### Computed ionisation energy, band gap and surface energy of films that contain strontium

Tabulated are calculated ionisation energy, band gap and surface energy (PBEsol, VASP 6.6.1) for 20 films that contain strontium.

| crystal | crystal structure | film | ionisation energy (eV) | band gap (eV) | surface energy (J/m²) |
|---|---|---|---|---|---|
| SrSiN2(010) | P2_1/c | 3.6 Å | 3.25 | 1.5 | 1.5 |
| SrZnO2(001) | Pnma | 5.6 Å | 5.48 | 2.3 | 0.9 |
| SrS(001) | rock salt | 9.0 Å | 4.54 | 2.4 | 0.4 |
| SrCdSnH2(11-20) | P3m1 | 7.1 Å | 4.41 | 0.7 | 0.6 |
| SrCaF4(101) | P4/mmm | 12.9 Å | 7.77 | 6.5 | 0.4 |
| SrAlGaSe4(101) | P4/nbm | 7.2 Å | 5.67 | 1.9 | 0.6 |
| SrTe(110) | rock salt | 18.7 Å | 4.17 | 1.4 | 0.6 |
| Sr2CN2Cl2(100) | C2/m | 14.3 Å | 4.65 | 3.5 | 0.7 |
| BaSrZr2O6(100) | I-42m | 5.8 Å | 5.09 | 3.7 | 1.0 |
| SrAlSnH(11-20) | P3m1 | 4.5 Å | 3.78 | 0.2 | 0.8 |
| SrZn2Sb2(11-20) | P-3m1 | 6.7 Å | 3.77 | 0.4 | 0.5 |
| Sr2TiO4(100) | I4/mmm | 5.8 Å | 3.89 | 2.0 | 1.1 |
| BaSrZrTiO6(100) | I-4 | 8.6 Å | 5.97 | 2.8 | 1.1 |
| Sr4As2O(100) | I4/mmm | 9.6 Å | 2.61 | 0.5 | 0.7 |
| SrZrO3(001) | Pnma | 5.8 Å | 5.39 | 3.4 | 1.1 |
| SrF2(111) | fluorite | 16.6 Å | 7.75 | 6.5 | 0.4 |
| SrCeO3(11-20) | P3m1 | 3.8 Å | 4.47 | 2.0 | 0.8 |
| SrSe(110) | rock salt | 15.4 Å | 4.11 | 1.7 | 0.8 |
| SrCaH4(010) | Pmc2_1 | 20.8 Å | 3.87 | 2.8 | 0.7 |
| SrTiO3(100) | I4/mcm | 5.5 Å | 5.55 | 3.1 | 1.0 |

Band gap and ionisation energy tend to increase together across the table. The trend does not hold for SrCaH4(010) and SrAlGaSe4(101): with a larger band gap (2.8 eV against 1.9 eV), SrCaH4(010) has a lower ionisation energy (3.87 eV against 5.67 eV). Likewise, the larger band gap of BaSrZr2O6(100) relative to BaSrZrTiO6(100) (3.7 eV vs. 2.8 eV) coincides with a lower ionisation energy (5.09 eV vs. 5.97 eV).